### Data set on crystals that contain yttrium, with volume per atom and density

PBEsol calculations in Quantum ESPRESSO gave the volume per atom and density listed here for 14 crystals that contain yttrium. Mean atomic masses were taken from the formulas and were not a result of the calculations.

| crystal | volume per atom (Å³) | mean atomic mass (u) | density (g/cm³) |
|---|---|---|---|
| Y3Ga2Ir2Sb2 (C2/m) | 20.383 | 115 | 9.36 |
| YAg (CsCl type) | 22.978 | 98 | 7.11 |
| YCo4Ni (Cmmm) | 13.150 | 64 | 8.07 |
| Y2AuO4 (I4/mmm) | 13.326 | 63 | 7.81 |
| YTaO4 (I-4m2) | 14.497 | 56 | 6.37 |
| YAl2Ni (P4/mmm) | 17.312 | 50 | 4.83 |
| YP2 (P6/mmm) | 18.062 | 50 | 4.62 |
| YScInN3 (I4mm) | 12.748 | 48 | 6.31 |
| YFeS3 (cubic perovskite) | 17.716 | 48 | 4.52 |
| YScGaN3 (Cm) | 13.855 | 41 | 4.91 |
| YScGaN3 (Cmmm) | 11.915 | 41 | 5.71 |
| YCrO3 (Pnma) | 10.753 | 38 | 5.83 |
| Y2AlGaO6 (R3) | 10.547 | 37 | 5.83 |
| YSc2Al2N5 (R3m) | 10.638 | 30 | 4.73 |

The volume per atom ranged from 10.547 Å³ for Y2AlGaO6 to 22.978 Å³ for YAg. On the whole, a larger volume per atom went with a higher mean atomic mass in this table. The comparison of YFeS3 with YCo4Ni ran the other way. With 17.716 Å³ against 13.150 Å³, YFeS3 had the larger volume per atom, yet its mean atomic mass of 48 u was lower than the 64 u of YCo4Ni. Of the crystals listed, 4 contain oxygen. Their mean volume per atom was 12.281 Å³, that of the others 15.876 Å³.